Using UPET with PET-OMat-S, the shear modulus and density of 18 crystals that contain tin were calculated, and they are listed in the following table. The mean atomic mass in the table is not a calculated result but follows directly from the formula.

| crystal | structure | mean atomic mass (u) | shear modulus (GPa) | density (g/cm³) |
|---|---|---|---|---|
| AuPtGe2Sn6 | P1 | 125 | 18.98 | 8.65 |
| CeSn3 | Cu3Au type | 124 | 29.37 | 7.83 |
| CdSn2Te2Se | P2_1/m | 114 | 12.89 | 6.33 |
| NiSnTe2 | R-3m | 108 | 22.76 | 7.38 |
| Cd2Sn2TeSe3 | Pmmm | 103 | 23.18 | 6.34 |
| ScNbSn4 | I422 | 102 | 31.68 | 7.05 |
| Zn2SnTe2Se | P-3m1 | 97 | 19.91 | 6.46 |
| Co3Ag3Sn2 | Pmm2 | 92 | 23.38 | 9.38 |
| Si3Ge2SnPb2C4 | P1 | 68 | 34.82 | 6.33 |
| Si2Ge3Sn | C222 | 65 | 41.30 | 4.47 |
| Si5Ge5Sn2 | P3m1 | 62 | 42.03 | 4.23 |
| K2WSnO6 | Fm-3m | 48 | 96.95 | 5.98 |
| GeSn3O8 | P-4m2 | 46 | 51.07 | 5.75 |
| MnSnSb2O8 | C2/m | 45 | 25.13 | 5.07 |
| Mg2ZrSnS6 | R3 | 45 | 25.89 | 3.47 |
| Si5Sn | P3m1 | 43 | 47.48 | 3.16 |
| Si20Ge2SnPb | P1 | 43 | 50.31 | 3.27 |
| Zn2SiSnN4 | Pc | 42 | 84.74 | 5.69 |

As a tendency, the mean atomic mass decreases as the shear modulus increases, so crystals with a higher shear modulus mostly show a lower mean atomic mass. The tendency does not hold for CeSn3 and Zn2SnTe2Se. Although the shear modulus of CeSn3 is higher (29.37 GPa against 19.91 GPa), its mean atomic mass is higher (124 u against 97 u). Likewise, Si2Ge3Sn has a higher shear modulus than MnSnSb2O8 (41.30 GPa and 25.13 GPa), while its mean atomic mass is higher, with 65 u compared with 45 u. The 3 crystals that contain oxygen have a mean shear modulus of 57.72 GPa, while the others have one of 33.91 GPa. The shear modulus of K2WSnO6, 96.95 GPa, is the highest value in the table, and that of CdSn2Te2Se, 12.89 GPa, is the lowest.